Worked example: mean nearest-neighbour distance and density of crystals that contain titanium

The values in the table are not measured but calculated: mean nearest-neighbour distance and density for 7 crystals that contain titanium, obtained with CHGNet 0.3.0 in the chgnet package. No calculation is needed for the mean atomic mass, which is determined by the formula alone.

| crystal | structure | mean atomic mass (u) | mean nearest-neighbour distance (Å) | density (g/cm³) |
|---|---|---|---|---|
| TiSi3O8 | P3 | 21.68 | 1.640 | 2.00 |
| TiVO4 | Cmmm | 27.13 | 1.960 | 4.29 |
| SrTiO3 | P6_3/mmc | 36.70 | 2.103 | 4.80 |
| SrTiO3 | cubic perovskite | 36.70 | 2.135 | 4.97 |
| Ti3Co3Si2Ge | P-6 | 49.91 | 2.435 | 6.21 |
| Ba2TiRuO6 | P4/mmm | 51.96 | 2.178 | 6.52 |
| TiCo | WC type | 53.40 | 2.567 | 6.39 |

Crystals with a larger mean nearest-neighbour distance mostly have a higher mean atomic mass as well. Not every pair follows this. Although Ti3Co3Si2Ge has a larger mean nearest-neighbour distance than Ba2TiRuO6 (2.435 Å against 2.178 Å), its mean atomic mass is lower (49.91 u against 51.96 u). The mean nearest-neighbour distance ranges from 1.640 Å for TiSi3O8 up to 2.567 Å for TiCo.